Values of distance to the site's neighbours and change in volume per atom for 8 point defects in crystals that contain tellurium follow. They were calculated with r2SCAN+rVV10 in VASP.

```
crystal,crystal structure,defect,mean distance to neighbours (Å),change in volume (%)
SiTe2,CdI2 type,"Cd-doped, cell of 27 atoms",2.898,1.40
PtTeSe,P3m1,"Br-doped, cell of 27 atoms",2.765,2.01
TiMoTe2Se2,P3m1,12.5% I,2.757,-0.37
Ga2TeSe,P6_3mc,"Bi-doped, +0.8% biaxial strain in the (0001) plane, cell of 32 atoms",2.707,-0.35
IrTe6I3,R-3c,"Fe-doped, cell of 40 atoms",2.674,-0.23
WMo3Te4S4,Pm,"Ta-doped, cell of 24 atoms",2.603,0.69
Bi5SbTe3Se3,P3m1,6.67% Co,2.586,-2.51
Mo2Te3S,Cm,8.33% P,2.409,-2.79
```

At 2.898 Å, the distance to the site's neighbours of Cd-doped SiTe2 is the largest distance to the site's neighbours in the table. At 2.409 Å, that of Mo2Te3S with 8.33% P is the smallest distance to the site's neighbours. Where the distance to the site's neighbours is larger, the change in volume per atom is mostly larger as well. Compared with Ta-doped WMo3Te4S4, TiMoTe2Se2 with 12.5% I has the larger distance to the site's neighbours (2.757 Å against 2.603 Å), yet its change in volume per atom of -0.37 % is smaller than the 0.69 % of Ta-doped WMo3Te4S4. Averaged over the 3 crystals that contain molybdenum, the distance to the site's neighbours is 2.590 Å. Over the others it is 2.726 Å. Although Br-doped PtTeSe and TiMoTe2Se2 with 12.5% I have almost equal distance to the site's neighbours (2.765 Å, 2.757 Å), the change in volume per atom is 2.01 % for Br-doped PtTeSe and -0.37 % for TiMoTe2Se2 with 12.5% I.